The table lists the band gaps of 8 crystals with the wurtzite structure, calculated with LDA in CP2K. All structures used here had previously been relaxed with PBE. The mean atomic mass comes from the formula, not from the calculations.

```
crystal,mean atomic mass (u),band gap (eV)
AlN,20.49,4.15
SiC,20.05,2.27
AlP,28.98,1.88
GaN,41.87,1.66
GaP,50.35,1.10
BP,20.89,1.04
VN,32.47,0.00
InN,64.41,0.00
```

On the whole, the mean atomic mass falls as the band gap rises, though not in every case. The tendency does not hold for GaN and BP: the band gap of GaN is larger (1.66 eV against 1.04 eV), but its mean atomic mass, 41.87 u, is higher than that of BP, 20.89 u. In the series AlN 4.15 eV, GaN 1.66 eV, InN 0.00 eV, one element descends its group and the band gap declines steadily.